Point defects in crystals that contain strontium: gap between filled and empty levels and maximum atomic spin moment

Calculations with HSE06 in the unnamed code were carried out for 17 point defects in crystals that contain strontium, and the resulting gap between filled and empty levels and maximum atomic spin moment are tabulated below. The calculations were based on structures previously relaxed with r2SCAN.

| crystal | crystal structure | defect | gap between filled and empty levels (eV) | max. spin moment of an atom (μB) |
|---|---|---|---|---|
| SrBiClO2 | Cmcm | 25% Se | 1.25 | 0.5 |
| SrMoO4 | I4_1/a | K-doped, cell of 48 atoms | 0.00 | 0.1 |
| Sr4SnO6 | R-3c | Sr vacancy (6-fold site), cell of 43 atoms | 0.04 | 0.2 |
| SrZrO3 | Pnma | In-doped, cell of 40 atoms | 0.00 | 0.1 |
| SrGa2Te2Se2 | Cccm | Sb-doped, cell of 28 atoms | 1.04 | 0.3 |
| Sr3V2O8 | R-3m | Sc-doped, cell of 52 atoms | 0.00 | 0.1 |
| BaSrHfTiO6 | F-43m | La-doped, cell of 40 atoms | 0.00 | 0.1 |
| SrTiO3 | I4/mcm | As-doped, cell of 40 atoms | 0.00 | 0.4 |
| Sr2FeO3 | Immm | Fe vacancy, cell of 29 atoms | 1.98 | 3.5 |
| Sr2As | I4/mmm | As interstitial, cell of 31 atoms | 0.00 | 0.0 |
| SrCl2 | fluorite | Sr vacancy, cell of 23 atoms | 0.00 | 0.2 |
| SrHfO3 | Pnma | Hf vacancy, cell of 39 atoms | 0.69 | 0.7 |
| Sr2CrClO4 | Pbcm | O vacancy (site 2 of 2), cell of 31 atoms | 1.61 | 2.0 |
| SrSiO3 | C2/c | B-doped, cell of 30 atoms | 2.55 | 0.4 |
| SrTa2O6 | P4/mmm | Ta vacancy, cell of 35 atoms | 2.70 | 0.3 |
| SrO2 | Cmcm | Y-doped, cell of 36 atoms | 3.04 | 0.5 |
| Sr2Ti3O8 | C2/m | In-doped, cell of 26 atoms | 2.07 | 0.5 |

Where the maximum atomic spin moment is larger, the gap between filled and empty levels is usually larger too. This does not hold for the Hf vacancy in SrHfO3 and the Ta vacancy in SrTa2O6. The maximum atomic spin moment of the Hf vacancy in SrHfO3 is larger, 0.7 μB against 0.3 μB, while its gap between filled and empty levels is smaller, 0.69 eV against 2.70 eV.